## Volume per atom and density of states near the Fermi level across crystals that contain nitrogen

We ran PBEsol calculations in VASP on 9 crystals that contain nitrogen, and what you see in the table are the resulting volume per atom and density of states near the Fermi level. Keep in mind that the mean atomic mass comes from the formula, not from the calculations.

```
crystal     structure  volume per atom (Å³)  DOS within 0.2 eV of the Fermi level (states/eV per atom)  mean atomic mass (u)
NaAg2BN2       I4/mmm                13.995                                                       0.18                  46.3
Nb4N3          I4/mmm                11.644                                                       0.40                  59.1
In4CN3          Pm-3m                12.802                                                       0.33                  64.2
Ga4SbN3         P-43m                14.972                                                       0.28                  55.3
Ga2In2Sb3N        R3m                26.410                                                       0.17                  93.5
Hf3NbN4         Pm-3m                11.114                                                       0.38                  85.6
HfW4CN4           R3m                10.344                                                       0.53                  98.2
In3SbN2          Imm2                20.177                                                       0.21                  82.4
Ti2WCN2          P3m1                 9.683                                                       0.45                  53.3
```

Now compare volume per atom with density of states near the Fermi level: crystals with a larger volume per atom mostly have a lower density of states near the Fermi level. Not every crystal fits, though. Nb4N3 has a volume per atom of 11.644 Å³ against 11.114 Å³ for Hf3NbN4, but its density of states near the Fermi level, at 0.40 states/eV per atom, is higher than the 0.38 states/eV per atom of Hf3NbN4. The volume per atom spans from 9.683 Å³ for Ti2WCN2 up to 26.410 Å³ for Ga2In2Sb3N. For the volume per atom, the 3 crystals that contain antimony give a mean of 20.520 Å³, and all the others a mean of 11.597 Å³.